The table below lists the distance to the site's neighbours and change in volume per atom of 10 antimony-doped crystals, as calculated with PET-OMAD-S+D3(BJ) in UPET.

| crystal | crystal structure | defect | mean distance to neighbours (Å) | change in volume (%) |
|---|---|---|---|---|
| GeSn3O8 | Pmmm | Sb-doped, cell of 24 atoms | 1.9880 | 0.5 |
| Ba2HfPbO6 | P4/mmm | Sb-doped, cell of 40 atoms | 2.0049 | -1.5 |
| WMoSe2S2 | P-6m2 | Sb-doped, cell of 24 atoms | 2.7211 | 2.6 |
| Mg3AsP | Pmm2 | Sb-doped, cell of 30 atoms | 2.7543 | 2.1 |
| Bi4Se3 | R-3m | Sb-doped, cell of 28 atoms | 2.8909 | -0.6 |
| W2SeS3 | R3m | Sb-doped, cell of 24 atoms | 2.7151 | 2.9 |
| Ti4GeC3 | P-43m | Sb-doped, cell of 32 atoms | 2.5315 | 1.5 |
| W4Te3Se5 | Cm | Sb-doped, cell of 24 atoms | 2.7280 | 0.9 |
| WMoS4 | P-6m2 | Sb-doped, cell of 24 atoms | 2.5273 | 3.2 |
| SnO2 | Cmmm | Sb-doped, +1% biaxial strain in the (110) plane, cell of 24 atoms | 2.0449 | 0.2 |

The change in volume per atom gives little indication of the distance to the site's neighbours here, since the two do not follow each other in any clear way.